# The lattice parameter c and mean nearest-neighbour distance of crystals of space group P3m1 that contain antimony

In the table I have put together the lattice parameter c and mean nearest-neighbour distance of 6 crystals of space group P3m1 that contain antimony. I calculated every value myself in VASP at the RPBE level.

```
crystal   c (Å)  mean nearest-neighbour distance (Å)
GaBSbP   6.3840                               2.1812
AlBSbP   6.4204                               2.1839
MgSiSbN  6.5362                               2.0676
GaInSbP  7.2378                               2.6239
GaInSb2  7.5647                               2.7765
Ag2AuSb  9.7018                               2.9747
```

In general I found that a larger mean nearest-neighbour distance goes together with a larger lattice parameter c, but not in every case. I noticed at least one case that does not fit. With 2.1812 Å, the mean nearest-neighbour distance of GaBSbP is larger than the 2.0676 Å of MgSiSbN, but the lattice parameter c of GaBSbP is smaller, at 6.3840 Å against 6.5362 Å. The mean nearest-neighbour distance ranges from 2.0676 Å for MgSiSbN to 2.9747 Å for Ag2AuSb.